Calculated density of states near the Fermi level and net spin moment per atom for crystals that contain titanium

The table below lists density of states near the Fermi level and net spin moment per atom for 8 crystals that contain titanium, all calculated with WC in GPAW. The crystal structures had been relaxed beforehand with PBE.

| crystal | DOS within 0.2 eV of the Fermi level (states/eV per atom) | net moment per atom (μB) |
|---|---|---|
| TiCr2Ge6 (C222) | 0.458 | 0.2 |
| LaTiO3 (P3m1) | 0.500 | 0.2 |
| TiGaInAs3 (P3m1) | 0.534 | 0.2 |
| TiFeB2 (Pmn2_1) | 0.602 | 0.3 |
| TiCr2Sn6 (C222) | 0.682 | 0.5 |
| TiFeCoCu (P4mm) | 0.737 | 0.7 |
| TiCr2Ga6 (C222) | 0.911 | 0.5 |
| TiCo4W (F-43m) | 1.768 | 0.0 |

Knowing the density of states near the Fermi level of a crystal here tells you little about its net spin moment per atom. For density of states near the Fermi level, the range runs from 0.458 states/eV per atom for TiCr2Ge6 up to 1.768 states/eV per atom for TiCo4W.